### Minimum direct gap, formation energy and density of crystals of four elements

The table below contains 9 crystals of four elements. For each of them it gives the minimum direct gap, formation energy and density, which were calculated with AM05 using SIESTA 5.4.2.

| crystal | structure | minimum direct gap (eV) | formation energy (eV/atom) | density (g/cm³) |
|---|---|---|---|---|
| LaLuNb2O8 | I-4 | 3.781 | −3.2470 | 6.77 |
| BaTi2PbO6 | Amm2 | 2.475 | −2.8408 | 7.05 |
| AlGaCu2O4 | P-3m1 | 2.049 | −1.7109 | 5.68 |
| AlGaAg2S4 | I-4 | 1.597 | −0.6362 | 4.31 |
| AlIn2Cu3O6 | C2/m | 1.164 | −1.3269 | 5.97 |
| GaBSbP | P3m1 | 0.953 | −0.0291 | 5.01 |
| YAgTeS | Pmm2 | 0.602 | −1.0562 | 5.95 |
| Sr2SeSO2 | R3m | 0.544 | −1.7749 | 4.04 |
| Rb3K3Cu2O2 | P-4m2 | 0.176 | −0.3446 | 2.80 |

Looking at the density and the minimum direct gap side by side, the two tend to rise together. Compare YAgTeS with AlGaAg2S4. Although YAgTeS has the higher density (5.95 g/cm³, against 4.31 g/cm³ for AlGaAg2S4), its minimum direct gap of 0.602 eV is smaller than the 1.597 eV of AlGaAg2S4. Not every crystal here is known to be makeable. Calculations like these cannot settle that, and some of the crystals exist only on paper.